Values of band gaps in crystals of space group P2 that contain oxygen

The table covers 17 crystals of space group P2 that contain oxygen. Their band gaps were obtained from calculations with PBEsol in CP2K. Before these calculations, all structures were relaxed with r2SCAN. The mean atomic mass follows directly from the composition and is not a calculated quantity.

| crystal | band gap (eV) | mean atomic mass (u) |
|---|---|---|
| SiGeO4 | 4.3 | 27.45 |
| Hf3SnO8 | 3.7 | 65.18 |
| YTaNbInO8 | 3.3 | 50.46 |
| LaYTaNbO8 | 3.5 | 52.47 |
| LuYTa2O8 | 4.0 | 62.81 |
| MgCuMo2O8 | 0.6 | 33.98 |
| MgZnMo2O8 | 2.4 | 34.13 |
| Lu2TaNbO8 | 3.5 | 62.65 |
| YScNb2O8 | 3.6 | 37.31 |
| YScTaNbO8 | 3.6 | 44.64 |
| Si3GeO8 | 4.3 | 23.74 |
| ZrHfTi2O8 | 3.1 | 41.12 |
| LaLuTa2O8 | 4.0 | 66.98 |
| ZrSiO4 | 4.5 | 30.55 |
| YScTa2O8 | 4.2 | 51.98 |
| SiGe3O8 | 2.6 | 31.16 |
| LuScTa2O8 | 4.1 | 59.15 |

The band gap does not follow the mean atomic mass in any clear way. With almost equal mean atomic masses, 30.55 u and 31.16 u, ZrSiO4 and SiGe3O8 still differ clearly in band gap: 4.5 eV against 2.6 eV. In the table, MgCuMo2O8 has the smallest band gap, 0.6 eV, and ZrSiO4 the largest, 4.5 eV.

PBEsol tends to underestimate band gaps relative to experiment.